The table lists 8 point defects in crystals that contain carbon with their distance to the site's neighbours and density of states near the Fermi level. All values were calculated with PBEsol in VASP.

```
crystal  crystal structure                                            defect  mean distance to neighbours (Å)  DOS within 0.4 eV of the Fermi level (states/eV per atom)
NbSiC2              P6_3mc                                            25% Ta                             2.08                                                      0.390
Ti4CN3                R-3m                                           8.33% O                             2.18                                                      0.359
ZrTa2C3              P-3m1                        Mn-doped, cell of 24 atoms                             2.22                                                      0.346
HfNbWC3               P3m1                                           16.7% N                             2.26                                                      0.340
Hf3CN2               P-3m1                                           5.56% B                             2.28                                                      0.246
Hf4C3N               Pm-3m                                           12.5% Y                             2.37                                                      0.159
NbC                 I4/mmm  6.25% S, +1.6% biaxial strain in the (001) plane                             2.46                                                      0.338
Zr2CS             P6_3/mmc                                          12.5% Cl                             2.71                                                      0.247
```

The highest density of states near the Fermi level belongs to NbSiC2 with 25% Ta, with 0.390 states/eV per atom. The lowest density of states near the Fermi level belongs to Hf4C3N with 12.5% Y, with 0.159 states/eV per atom. Compare the distance to the site's neighbours with the density of states near the Fermi level. In most cases the crystal whose distance to the site's neighbours is larger has the lower density of states near the Fermi level.

NbC with 6.25% S and Hf3CN2 with 5.56% B break the pattern. With 2.46 Å against 2.28 Å, NbC with 6.25% S has the larger distance to the site's neighbours. Its density of states near the Fermi level of 0.338 states/eV per atom is higher than the 0.246 states/eV per atom of Hf3CN2 with 5.56% B. 3 crystals in the table contain hafnium. Their mean density of states near the Fermi level is 0.248 states/eV per atom. The rest average 0.336 states/eV per atom. HfNbWC3 with 16.7% N and Hf3CN2 with 5.56% B have almost the same distance to the site's neighbours: 2.26 Å and 2.28 Å. Their density of states near the Fermi level differs clearly, 0.340 states/eV per atom against 0.246 states/eV per atom.